Listed below are 20 crystals with the rock-salt structure and their shear modulus, longitudinal speed of sound and lattice parameter a, each computed in VASP with r2SCAN.

| crystal | shear modulus (GPa) | longitudinal speed of sound (km/s) | a (Å) |
|---|---|---|---|
| AlN | 243.46 | 12.1 | 4.034 |
| VC | 230.31 | 10.4 | 4.149 |
| HfB | 93.36 | 5.2 | 4.824 |
| PaN | 99.76 | 5.2 | 4.945 |
| CeO | 84.61 | 5.7 | 4.964 |
| PtS | 39.85 | 4.3 | 5.019 |
| GaP | 38.90 | 5.5 | 5.117 |
| TaSi | 79.33 | 5.2 | 5.131 |
| ScS | 58.09 | 7.1 | 5.218 |
| PtSe | 38.47 | 4.0 | 5.249 |
| ZrSi | 49.99 | 6.0 | 5.403 |
| InP | 41.12 | 4.9 | 5.494 |
| HgS | 15.77 | 3.3 | 5.529 |
| InS | 11.10 | 3.9 | 5.635 |
| RbH | 8.72 | 3.0 | 6.009 |
| LaP | 48.02 | 5.3 | 6.066 |
| LaAs | 44.07 | 4.6 | 6.197 |
| YSb | 39.80 | 4.5 | 6.212 |
| SrTe | 22.40 | 3.7 | 6.712 |
| KI | 6.62 | 2.6 | 7.095 |

The shear moduli range from 6.62 GPa for KI to 243.46 GPa for AlN. The shear moduli roughly follow the longitudinal speeds of sound, with the higher shear moduli found mostly among the crystals of higher longitudinal speed of sound. A counterexample is ZrSi, whose longitudinal speed of sound (6.0 km/s) is higher than that of PaN (5.2 km/s) but whose shear modulus (49.99 GPa) is lower than the value for PaN (99.76 GPa).